### Overview of point defects in crystals that contain molybdenum with calculated distance to the site's neighbours and change in volume per atom

The table lists the distance to the site's neighbours and change in volume per atom of 8 point defects in crystals that contain molybdenum, calculated with MACE-MPA-0 in MACE.

```
crystal     crystal structure                      defect  mean distance to neighbours (Å)  change in volume (%)
TiMo                CsCl type   V-doped, cell of 32 atoms                           2.7516                 −0.30
MoSiC2                   P3m1   V-doped, cell of 32 atoms                           1.9275                 −0.96
Mo6SnS8                   R-3                    6.25% Se                           2.5114                  0.72
MoSiGe                   I4mm                       20% W                           2.6797                 −0.06
CrMoC2               P6_3/mmc   V-doped, cell of 32 atoms                           2.1027                  0.54
Pt2MoSi3               Pmc2_1  Ge-doped, cell of 24 atoms                           2.6254                  0.94
TaNbCo8Mo2               P3m1  Cr-doped, cell of 36 atoms                           2.7756                 −0.38
W2Mo                   I4/mmm  Fe-doped, cell of 27 atoms                           2.7228                 −0.59
```

Across these crystals, knowing the change in volume per atom tells little about the distance to the site's neighbours. The largest change in volume per atom belongs to Ge-doped Pt2MoSi3 (0.94 %), the smallest to V-doped MoSiC2 (−0.96 %).